Here we look at 20 crystals of space group R3. Their bulk modulus and elastic constant C11, given in the table, come from calculations with MACE-MPA-0+D3(BJ) carried out in MACE.

```
crystal         bulk modulus (GPa)  C11 (GPa)
CsCdAs3O6                     21.0         20
RbLiNb2O6                     37.5        150
Al3GaS6                      102.9        172
Li2TaSbO6                     81.8        205
LiTaNbAgO6                   130.3        225
LaGaIn2O6                    136.2        250
Zr3Si3N8                     145.7        251
YGaIn2O6                     154.1        267
Ga2InBiO6                    146.8        272
Lu2GaInO6                    163.8        285
ScGaIn2O6                    167.5        285
Lu3GaO6                      162.8        290
ScGa5N6                      162.2        291
Mg2TiSnO6                    159.1        298
TiZn2GeO6                    171.0        311
Zn2SiSnO6                    155.2        315
Mg2TiGeO6                    165.7        322
Mg3ZnSi2Sn2O12               162.0        327
Al3InO6                      212.0        401
Si3Ge3N8                     224.3        410
```

The elastic constant C11 ranges from 20 GPa for CsCdAs3O6 up to 410 GPa for Si3Ge3N8. There is a general tendency for the elastic constant C11 to be higher in crystals whose bulk modulus is higher, even if not every pair follows it. ScGaIn2O6 and Zn2SiSnO6 go against this tendency. ScGaIn2O6 has the higher bulk modulus (167.5 GPa against 155.2 GPa), yet its elastic constant C11 is lower: 285 GPa against 315 GPa.